### Calculated volume per atom, transverse speed of sound and Young's modulus across crystals of three elements

Here we have 13 crystals of three elements. Their volume per atom, transverse speed of sound and Young's modulus were computed with PET-OMAD-S, using UPET.

| crystal | volume per atom (Å³) | transverse speed of sound (km/s) | Young's modulus (GPa) |
|---|---|---|---|
| PdRuGe2 (Pmc2_1) | 15.030 | 2.8 | 198.3 |
| Zn4Te3S (P-43m) | 25.636 | 2.1 | 64.2 |
| PdSiGe (P31m) | 16.049 | 2.3 | 101.9 |
| BaPb3Se4 (Pm-3m) | 30.296 | 1.7 | 54.8 |
| Pb4TeS3 (Pm-3m) | 28.040 | 1.7 | 61.7 |
| Bi3Sb2Te5 (R-3m) | 31.069 | 1.2 | 33.8 |
| Y3TiN4 (Pm-3m) | 13.071 | 4.9 | 329.1 |
| Zr2TaGe2 (P4/mbm) | 17.879 | 2.8 | 191.9 |
| Si8Ge3Sn (C2) | 21.640 | 3.5 | 110.0 |
| AlCu2Ag (R3m) | 13.434 | 1.8 | 71.6 |
| B4SbP3 (P-43m) | 12.921 | 5.1 | 258.8 |
| Nb4CN2 (I4/mmm) | 11.911 | 3.8 | 309.6 |
| ZnCd3P8 (C222) | 20.787 | 2.5 | 71.3 |

On the whole, the transverse speed of sound follows the Young's modulus: a crystal with a higher Young's modulus usually has a higher transverse speed of sound. The tendency does not hold for PdRuGe2 compared with Si8Ge3Sn. Although the Young's modulus of PdRuGe2 is higher, at 198.3 GPa against 110.0 GPa, its transverse speed of sound of 2.8 km/s is lower than the 3.5 km/s of Si8Ge3Sn. Among the crystals that contain tellurium, 3 in number, the mean transverse speed of sound is 1.7 km/s. For the other crystals it is 3.1 km/s. At one end of the transverse speed of sound range we find B4SbP3 with 5.1 km/s, and at the other end Bi3Sb2Te5 with 1.2 km/s.